# Surface energy and mean nearest-neighbour distance for a set of films with (100) faces

For 12 films with (100) faces, the surface energy and mean nearest-neighbour distance were calculated with CP2K at the optB88-vdW level and are given in the table.

```
crystal      crystal structure    film  surface energy (J/m²)  mean nearest-neighbour distance (Å)
HfSi(100)                 Pnma  10.4 Å                  2.626                                 2.57
ZrSi(100)                 Pnma  13.9 Å                  2.477                                 2.60
HfNF(100)               Pmn2_1   5.0 Å                  2.223                                 1.99
ZrO2(100)             P4_2/nmc   5.4 Å                  1.980                                 2.08
NiCu5(100)                C2/m   4.1 Å                  1.551                                 2.48
HfSnO4(100)               Cmmm  10.2 Å                  1.244                                 2.03
SrSi2(100)            I4_1/amd   4.4 Å                  0.950                                 2.57
TiO2(100)             I4_1/amd   7.6 Å                  0.814                                 1.87
Sr2Pb3(100)             P4/mbm   8.4 Å                  0.591                                 3.30
SrS3(100)                 Aea2  16.9 Å                  0.495                                 2.34
AuSnAs(100)                 C2   6.7 Å                  0.489                                 2.59
NaBF4(100)                Cmcm   3.4 Å                  0.262                                 1.56
```

The values show no clear connection between mean nearest-neighbour distance and surface energy. The mean nearest-neighbour distance is largest for Sr2Pb3(100) (3.30 Å) and smallest for NaBF4(100) (1.56 Å).